**Films with (110) faces: ionisation energy, electron affinity and minimum direct gap**

Calculations with PBE0@PBE in GPAW supplied the ionisation energy, electron affinity and minimum direct gap for the 9 films with (110) faces listed here. The atomic positions and cell shapes come from a prior relaxation at the r2SCAN level.

| crystal | crystal structure | film | ionisation energy (eV) | electron affinity (eV) | minimum direct gap (eV) |
|---|---|---|---|---|---|
| ZnO(110) | zinc blende | 9.7 Å | 7.8 | 4.300 | 3.521 |
| Ge2N2O(110) | Cmc2_1 | 4.9 Å | 7.9 | 3.797 | 4.311 |
| SiO2(110) | I-42d | 7.1 Å | 9.8 | 3.413 | 6.418 |
| SiC(110) | zinc blende | 9.2 Å, H-capped | 6.0 | 2.422 | 3.619 |
| SnC(110) | zinc blende | 8.9 Å, H-capped | 5.3 | 2.128 | 3.249 |
| MgO(110) | rock salt | 19.3 Å | 6.4 | 1.868 | 4.514 |
| SrSe(110) | rock salt | 13.2 Å | 5.2 | 1.687 | 3.466 |
| H4BrN(110) | P-43m | 14.0 Å | 6.8 | 1.135 | 5.689 |
| RbBr(110) | rock salt | 9.9 Å | 6.8 | 1.131 | 5.624 |

Read row by row, the table suggests that the ionisation energy mostly follows the minimum direct gap upward. One departure from the rule concerns MgO(110) and ZnO(110). Although MgO(110) has the larger minimum direct gap (4.514 eV, compared with 3.521 eV), its ionisation energy of 6.4 eV is lower than the 7.8 eV of ZnO(110).

The minimum direct gap ranges from 3.249 eV for SnC(110) to 6.418 eV for SiO2(110). A close match in minimum direct gap does not guarantee a close match in ionisation energy. ZnO(110) and SrSe(110) lie at 3.521 eV and 3.466 eV in the one, yet at 7.8 eV and 5.2 eV in the other.